The table below gathers 14 crystals that contain boron and gives their density and volume per atom, all calculated with PBE in VASP.

| crystal | structure | density (g/cm³) | volume per atom (Å³) |
|---|---|---|---|
| SiB2 | Pn-3m | 1.8 | 15.11 |
| NaB3 | Pmmn | 2.1 | 10.96 |
| PdRu2B4 | Immm | 8.7 | 9.59 |
| BC5 | Cmmm | 1.6 | 12.09 |
| TiB5 | P6/mmm | 3.9 | 7.22 |
| B4As3N | P-43m | 5.0 | 11.69 |
| HfB2 | P4_2/nmc | 9.5 | 11.70 |
| Si2B3 | P-3m1 | 3.1 | 9.45 |
| LiBBr4 | P4/mmm | 2.8 | 33.19 |
| TiB3 | I4/mmm | 4.0 | 8.37 |
| Zr2BN3 | P-3m1 | 6.4 | 10.14 |
| Na2B3 | P-3m1 | 1.9 | 13.40 |
| InB2 | R-3m | 5.3 | 14.25 |
| BAs2 | Pmmm | 5.6 | 15.79 |

Comparing the volume per atom with the density reveals no obvious pattern among these crystals. Density is nothing more than the mean atomic mass divided by the volume per atom, converted to familiar units. With u and Å³ as inputs, the factor 1.6605 turns the ratio into g/cm³. A near tie in volume per atom (9.59 Å³ for PdRu2B4, 9.45 Å³ for Si2B3) does not carry over to the density, which is 8.7 g/cm³ for PdRu2B4 and 3.1 g/cm³ for Si2B3.